# The minimum direct gap and electron affinity of films with (100) faces

The table below lists the calculated minimum direct gap and electron affinity of 13 films with (100) faces, obtained with rev-vdW-DF2 in CP2K. Before these calculations, all structures were relaxed with PBEsol.

| crystal | crystal structure | film | minimum direct gap (eV) | electron affinity (eV) |
|---|---|---|---|---|
| CsCSN(100) | Pnma | 11.9 Å | 3.862 | 1.615 |
| PbBrF(100) | P4/nmm | 8.3 Å | 3.387 | 3.241 |
| HfO2(100) | P4_2/nmc | 8.9 Å | 3.341 | 2.118 |
| ZrHfO4(100) | Pmmn | 5.4 Å | 2.473 | 2.494 |
| Cd5TeSe2S2(100) | Imm2 | 4.3 Å | 2.005 | 3.835 |
| MgScSe2I(100) | I-4m2 | 4.3 Å | 1.878 | 3.620 |
| BaAl2Te4(100) | I422 | 16.9 Å | 1.656 | 3.785 |
| ZnCd2SeS2(100) | I-4m2 | 8.1 Å | 1.506 | 4.314 |
| LiBiTeSe(100) | Pmn2_1 | 4.4 Å | 1.253 | 3.749 |
| SiGe(100) | Iba2 | 6.8 Å, H-capped | 0.883 | 3.788 |
| Cu2GeTe3(100) | Imm2 | 4.3 Å | 0.477 | 4.085 |
| BaCu2S2(100) | I4/mmm | 7.7 Å | 0.425 | 3.496 |
| Sc3In2N5(100) | C2/m | 18.6 Å | 0.183 | 3.892 |

The electron affinity and the minimum direct gap tend to run counter to each other, with a larger electron affinity generally accompanied by a smaller minimum direct gap. Cd5TeSe2S2(100) does not fit this tendency: its electron affinity is larger than that of BaCu2S2(100) (3.835 eV against 3.496 eV), yet its minimum direct gap is larger (2.005 eV against 0.425 eV). Taken as a group, the 4 crystals that contain selenium show a mean electron affinity of 3.880 eV. For the remaining crystals the mean is 3.168 eV.